# Point defects in crystals that contain tin: calculated change in volume per atom, substitution energy and distance to the site's neighbours

The table below lists the change in volume per atom, substitution energy and distance to the site's neighbours of 8 point defects in crystals that contain tin, calculated with PBEsol in the unnamed code.

```
crystal,crystal structure,defect,change in volume (%),substitution energy (eV),mean distance to neighbours (Å)
Ca2SnO4,Pbam,"V-doped, cell of 28 atoms",-2.413,-1.6,1.990
ZnSnP2,I-42d,"W-doped, cell of 32 atoms",-1.232,2.0,2.342
Si9Sn,R3m,"Al-doped, cell of 40 atoms",-0.824,-0.2,2.411
Si2Ge2SnC,P3m1,"Bi-doped, −2% biaxial strain in the (0001) plane, cell of 24 atoms",1.820,1.9,2.567
FeAg2SnS4,Fmm2,"Bi-doped, cell of 32 atoms",1.354,0.6,2.675
SiSn,R3m,"Bi-doped, cell of 32 atoms",0.725,0.6,2.869
ThPdSn,half-Heusler,"La-doped, cell of 24 atoms",0.184,0.1,2.968
ThSnI6,P-31c,"Y-doped, cell of 32 atoms",-2.547,0.7,2.998
```

No clear relation between change in volume per atom and substitution energy shows up in this table. The substitution energy ranges from −1.6 eV for V-doped Ca2SnO4 to 2.0 eV for W-doped ZnSnP2.

We treat the defects as neutral, with energies for atoms exchanged with the pure elements.